## Calculated work function and mean nearest-neighbour distance of films with (001) faces

This entry gives the calculated work function and mean nearest-neighbour distance for 11 films with (001) faces, obtained with PBEsol in the unnamed code.

| crystal | crystal structure | film | work function (eV) | mean nearest-neighbour distance (Å) |
|---|---|---|---|---|
| Pd(001) | fcc | 5.8 Å | 5.3 | 2.715 |
| Ni5P8S2(001) | – | 14 Å, S at the surface | 5.1 | 2.193 |
| CoNiSi4(001) | C2/m | 19.3 Å | 5.1 | 2.286 |
| CuAsS(001) | Pnma | 10.7 Å | 4.9 | 2.214 |
| MgNb2S4(001) | Pnnm | 5.0 Å | 4.5 | 2.403 |
| TiPtSi(001) | Pnma | 11.0 Å | 4.3 | 2.464 |
| Fe(001) | bcc | 4.2 Å | 3.9 | 2.409 |
| Ta4NbC4(001) | I4/m | 8.9 Å | 3.8 | 2.126 |
| Ti2NbC3(001) | – | 13 Å, Nb at the surface | 3.6 | 2.084 |
| Nb4CrN5(001) | I4/mmm | 11.0 Å | 3.3 | 2.124 |
| Ti2N(001) | rutile | 7.5 Å | 3.2 | 1.991 |

The table places Pd(001) at the top in mean nearest-neighbour distance with 2.715 Å and Ti2N(001) at the bottom with 1.991 Å. The table shows a tendency for the mean nearest-neighbour distance to be larger when the work function is larger. Ni5P8S2(001) runs against this trend. Its work function is larger than that of Fe(001) (5.1 eV against 3.9 eV), yet its mean nearest-neighbour distance is smaller (2.193 Å against 2.409 Å).